Films with (010) faces: electron affinity, band gap and ionisation energy

We calculated the electron affinity, band gap and ionisation energy for 6 films with (010) faces using PBEsol+D3 in SIESTA, and the results are gathered in the table. Structures were relaxed with r2SCAN first, and the properties were then calculated on those fixed structures with a different method.

```
crystal           crystal structure    film  electron affinity (eV)  band gap (eV)  ionisation energy (eV)
Mg3ZnCd2Te6(010)                 Cm  13.6 Å                    3.58            1.9                    5.46
LaAsTe(010)                    Pnma   4.1 Å                    4.54            0.4                    4.98
La3SiI5(010)                    P-1   8.7 Å                    3.47            0.6                    4.03
Al2PN(010)                       Cm  10.4 Å                    3.14            2.4                    5.51
GaIn4Sb3As2(010)                 Cm   4.4 Å                    3.55            1.3                    4.88
Zn5HgTe6(010)                    Cm  13.0 Å                    3.69            1.5                    5.16
```

Of all entries, Al2PN(010) has the largest band gap (2.4 eV) and LaAsTe(010) has the smallest band gap (0.4 eV). By and large, the band gap and the ionisation energy rise together here: where the band gap is larger, the ionisation energy is usually higher too. La3SiI5(010) runs against this trend. Its band gap is larger than that of LaAsTe(010) (0.6 eV against 0.4 eV), yet its ionisation energy is lower (4.03 eV against 4.98 eV).